Change in volume per atom, maximum gap near the Fermi level and distance to the site's neighbours of titanium-doped crystals

The table lists the change in volume per atom, maximum gap near the Fermi level and distance to the site's neighbours of 11 titanium-doped crystals. We calculate all values with PBEsol in VASP.

```json
[
  {"crystal": "NbCuO3", "crystal structure": "R-3c", "defect": "Ti-doped, cell of 40 atoms", "change in volume (%)": -0.950, "max. gap near the Fermi level (eV)": 0.57, "mean distance to neighbours (Å)": 1.9823},
  {"crystal": "YN", "crystal structure": "rock salt", "defect": "Ti-doped, cell of 32 atoms", "change in volume (%)": -2.309, "max. gap near the Fermi level (eV)": 0.22, "mean distance to neighbours (Å)": 2.2833},
  {"crystal": "YScInN3", "crystal structure": "P3m1", "defect": "Ti-doped, cell of 24 atoms", "change in volume (%)": -1.520, "max. gap near the Fermi level (eV)": 0.80, "mean distance to neighbours (Å)": 2.2017},
  {"crystal": "ZrGeO4", "crystal structure": "I4_1/a", "defect": "Ti-doped, cell of 24 atoms", "change in volume (%)": 0.608, "max. gap near the Fermi level (eV)": 3.42, "mean distance to neighbours (Å)": 1.8438},
  {"crystal": "ZrHfO4", "crystal structure": "Pmn2_1", "defect": "Ti-doped, cell of 24 atoms", "change in volume (%)": -2.464, "max. gap near the Fermi level (eV)": 2.68, "mean distance to neighbours (Å)": 1.9872},
  {"crystal": "YSc2AlN4", "crystal structure": "R3m", "defect": "Ti-doped, cell of 32 atoms", "change in volume (%)": -2.679, "max. gap near the Fermi level (eV)": 0.27, "mean distance to neighbours (Å)": 2.1805},
  {"crystal": "Y2AlGaN4", "crystal structure": "P2/m", "defect": "Ti-doped, cell of 32 atoms", "change in volume (%)": -0.432, "max. gap near the Fermi level (eV)": 0.37, "mean distance to neighbours (Å)": 2.1522},
  {"crystal": "Sc3AlInN5", "crystal structure": "Cm", "defect": "Ti-doped, cell of 30 atoms", "change in volume (%)": -1.216, "max. gap near the Fermi level (eV)": 0.98, "mean distance to neighbours (Å)": 2.1560},
  {"crystal": "ZnCo2S4", "crystal structure": "spinel", "defect": "Ti-doped, cell of 28 atoms", "change in volume (%)": 1.709, "max. gap near the Fermi level (eV)": 0.43, "mean distance to neighbours (Å)": 2.4072},
  {"crystal": "ZrO2", "crystal structure": "I4_1/amd", "defect": "Ti-doped, cell of 30 atoms", "change in volume (%)": -2.084, "max. gap near the Fermi level (eV)": 3.38, "mean distance to neighbours (Å)": 1.9823},
  {"crystal": "ZrHfSi2O8", "crystal structure": "I-4m2", "defect": "Ti-doped, cell of 36 atoms", "change in volume (%)": 2.031, "max. gap near the Fermi level (eV)": 4.19, "mean distance to neighbours (Å)": 1.7754}
]
```

- As a rule, the table shows a smaller maximum gap near the Fermi level for crystals whose distance to the site's neighbours is larger.
- Ti-doped YScInN3 does not follow this trend. Its distance to the site's neighbours is larger than that of Ti-doped Y2AlGaN4 (2.2017 Å against 2.1522 Å), but its maximum gap near the Fermi level is larger (0.80 eV against 0.37 eV).
- The mean maximum gap near the Fermi level is 3.42 eV for the 4 crystals that contain zirconium, compared with 0.52 eV for the rest of the table.